The table lists the band gap and mean nearest-neighbour distance of 8 crystals of space group Imm2, which we calculate with r2SCAN in the unnamed plane-wave code. We add the mean atomic mass from the formula. It is not a result of the calculations.

\begin{tabular}{lrrr}
\hline
crystal & band gap (eV) & mean atomic mass (u) & mean nearest-neighbour distance (Å) \\
\hline
IrRu3 & 0.0 & 124 & 2.652 \\
SiGe5Sn4 & 0.0 & 87 & 2.568 \\
Ga3SbAs2 & 0.5 & 80 & 2.484 \\
Zn5TeSe3S & 1.6 & 72 & 2.449 \\
AlIn6BP6N2 & 0.0 & 59 & 2.165 \\
Zr3HfSi8 & 0.0 & 56 & 2.565 \\
TbYAl8 & 0.0 & 46 & 2.772 \\
Mg2Zn3O5 & 2.1 & 32 & 1.967 \\
\hline
\end{tabular}

As a tendency, the table pairs a larger band gap with a smaller mean nearest-neighbour distance. The tendency does not hold for Ga3SbAs2 and AlIn6BP6N2. Although Ga3SbAs2 has the larger band gap of the two, 0.5 eV against 0.0 eV, its mean nearest-neighbour distance of 2.484 Å is larger than the 2.165 Å of AlIn6BP6N2. The mean nearest-neighbour distance ranges from 1.967 Å for Mg2Zn3O5 to 2.772 Å for TbYAl8.